## A table of change in volume per atom and substitution energy for arsenic-doped crystals that contain selenium

Here we look at 17 arsenic-doped crystals that contain selenium. For each one, the change in volume per atom and substitution energy were calculated with SevenNet-l3i5+D3(BJ), using SevenNet 0.13.0.

<table>
<tr><th>crystal</th><th>crystal structure</th><th>defect</th><th>change in volume (%)</th><th>substitution energy (eV)</th></tr>
<tr><td>BiSb3Te3Se3</td><td>R3m</td><td>As-doped, cell of 30 atoms</td><td>-1.01</td><td>0.70</td></tr>
<tr><td>GaIn3Se3S</td><td>P3m1</td><td>As-doped, cell of 32 atoms</td><td>1.09</td><td>1.68</td></tr>
<tr><td>Ga3InSe2S2</td><td>P3m1</td><td>As-doped, cell of 32 atoms</td><td>0.03</td><td>1.29</td></tr>
<tr><td>WMoSe2S2</td><td>P-6m2</td><td>As-doped, cell of 24 atoms</td><td>-0.37</td><td>0.86</td></tr>
<tr><td>ZnSe2</td><td>Pa-3</td><td>As-doped, cell of 24 atoms</td><td>-0.45</td><td>0.50</td></tr>
<tr><td>W2Mo2Se7S</td><td>Pm</td><td>As-doped, cell of 24 atoms</td><td>-0.19</td><td>0.86</td></tr>
<tr><td>TiSnSe4</td><td>P3m1</td><td>As-doped, cell of 24 atoms</td><td>-0.46</td><td>1.33</td></tr>
<tr><td>Al4Se3S</td><td>P3m1</td><td>As-doped, cell of 32 atoms</td><td>1.24</td><td>2.05</td></tr>
<tr><td>ZrHfSnSe6</td><td>P3m1</td><td>As-doped, cell of 36 atoms</td><td>-1.32</td><td>0.97</td></tr>
<tr><td>SnSeS</td><td>P3m1</td><td>As-doped, cell of 27 atoms</td><td>-0.88</td><td>1.28</td></tr>
<tr><td>Ga3InSeS3</td><td>P3m1</td><td>As-doped, cell of 32 atoms</td><td>0.29</td><td>1.43</td></tr>
<tr><td>Cd2TeSe</td><td>P3m1</td><td>As-doped, cell of 36 atoms</td><td>-0.91</td><td>1.04</td></tr>
<tr><td>HfSnSeS3</td><td>P3m1</td><td>As-doped, cell of 24 atoms</td><td>-0.17</td><td>2.40</td></tr>
<tr><td>Se</td><td>P3_221</td><td>As-doped, cell of 27 atoms</td><td>-1.93</td><td>0.02</td></tr>
<tr><td>Hf2Se3S</td><td>P3m1</td><td>As-doped, cell of 24 atoms</td><td>0.28</td><td>2.41</td></tr>
<tr><td>W4Te3Se5</td><td>P3m1</td><td>As-doped, cell of 36 atoms</td><td>-0.93</td><td>-0.09</td></tr>
<tr><td>Mg6SeS5</td><td>P3m1</td><td>As-doped, cell of 48 atoms</td><td>-0.01</td><td>2.15</td></tr>
</table>

- The largest change in volume per atom in this table is that of As-doped Al4Se3S, 1.24 %, while the smallest is that of As-doped Se, -1.93 %.
- There is a tendency here: the higher the substitution energy, the larger the change in volume per atom. It does not hold for every pair.
- Not every pair follows this. The change in volume per atom of As-doped ZrHfSnSe6 (-1.32 %) is smaller than that of As-doped ZnSe2 (-0.45 %), even though As-doped ZrHfSnSe6 has a higher substitution energy, 0.97 eV against 0.50 eV.
- The mean change in volume per atom is 0.13 % for the 10 crystals that contain sulfur, and -1.00 % for those that do not.

Each defect is neutral, and its energy is given for atoms exchanged with the pure elements.